Below are maximum gap near the Fermi level and distance to the site's neighbours for 14 titanium-doped crystals. They come from calculations with PBEsol, carried out in VASP 6.6.1.

| crystal | crystal structure | defect | max. gap near the Fermi level (eV) | mean distance to neighbours (Å) |
|---|---|---|---|---|
| Sc2Si2O7 | C2/m | Ti-doped, cell of 33 atoms | 3.60 | 2.06 |
| ZrHf3O8 | Pmm2 | Ti-doped, cell of 24 atoms | 3.30 | 1.88 |
| AlInAs2 | Cm | Ti-doped, cell of 24 atoms | 0.83 | 2.48 |
| LuYTa2O8 | P2 | Ti-doped, cell of 24 atoms | 3.61 | 2.02 |
| AlIn3N4 | P3m1 | Ti-doped, cell of 32 atoms | 0.36 | 1.94 |
| LuVS4 | I4_1/amd | Ti-doped, cell of 36 atoms | 0.60 | 2.21 |
| AlSb | wurtzite | Ti-doped, cell of 36 atoms | 0.48 | 2.70 |
| Al2Ga4As5P | P3m1 | Ti-doped, cell of 36 atoms | 0.46 | 2.47 |
| VGaC2 | R3m | Ti-doped, cell of 28 atoms | 0.59 | 2.04 |
| Sb2S3 | – | Ti-doped, sheet, cell of 30 atoms | 1.11 | 2.30 |
| BiSb3Te6 | – | Ti-doped, sheet, cell of 20 atoms | 0.61 | 2.82 |
| WO3 | P4/ncc | Ti-doped, cell of 32 atoms | 0.40 | 1.95 |
| AlFeBi2O6 | R3 | Ti-doped, cell of 40 atoms | 0.78 | 2.04 |
| Zr3HfO8 | Pmm2 | Ti-doped, cell of 24 atoms | 3.36 | 1.88 |

Of all entries, Ti-doped LuYTa2O8 shows the largest maximum gap near the Fermi level (3.61 eV) and Ti-doped AlIn3N4 the smallest (0.36 eV). Across these crystals, the maximum gap near the Fermi level does not follow the distance to the site's neighbours in any obvious way.